Band gaps of selected crystals that contain oxygen

For 13 crystals that contain oxygen I calculated band gaps with rVV10. The runs were done in VASP 6.6.1, and the results are in the table. The average atomic mass column is taken from the chemical formula, not computed.

| crystal | structure | mean atomic mass (u) | band gap (eV) |
|---|---|---|---|
| TaFePb2O6 | Pmm2 | 74.72 | 0.0 |
| Pb2SeO | P-4m2 | 127.34 | 0.0 |
| HfCdCu2O4 | P4mm | 60.25 | 0.0 |
| CdSn5O6 | Cmm2 | 66.83 | 0.0 |
| Cd3PbO4 | I4mm | 76.05 | 0.2 |
| MgSiGe2O5 | P3m1 | 30.85 | 0.2 |
| ZnSn3O4 | Pmm2 | 60.69 | 0.7 |
| Cr3InCl4O4 | Pmm2 | 39.72 | 0.9 |
| V2MoO8 | Cm | 29.62 | 0.9 |
| CrW2MoO12 | Cm | 44.23 | 1.1 |
| ScGaIn2O6 | P-6m2 | 44.03 | 1.5 |
| SO2 | Aea2 | 21.35 | 2.4 |
| HfAl2PbO6 | I-42m | 53.56 | 2.5 |

Band gap and mean atomic mass run against each other here: a larger band gap mostly comes with a lower mean atomic mass. The tendency breaks for HfAl2PbO6 and V2MoO8. Although the band gap of HfAl2PbO6 (2.5 eV) is larger than that of V2MoO8 (0.9 eV), the mean atomic mass of HfAl2PbO6 (53.56 u) is higher than that of V2MoO8 (29.62 u). Splitting the table, the 3 crystals that contain cadmium average 0.1 eV in band gap, against 1.0 eV for all others.